Calculated elastic constant C33 and Young's modulus for crystals of space group R32

These 7 crystals of space group R32 are listed with their elastic constant C33 and Young's modulus, which we calculated with PET-OMat-S in UPET 0.3.1.

| crystal | C33 (GPa) | Young's modulus (GPa) |
|---|---|---|
| SnO2 | 80 | 24 |
| Ag5Bi | 106 | 48 |
| Ag5Sn | 120 | 59 |
| V2Al3As3 | 134 | 86 |
| LiAgOs2O6 | 220 | 188 |
| Nb3P2C | 381 | 256 |
| Mo3PC2 | 596 | 373 |

The ranking by elastic constant C33 and the ranking by Young's modulus match without exception. Mo3PC2 has the highest Young's modulus in the table, 373 GPa, while SnO2 has the lowest, 24 GPa.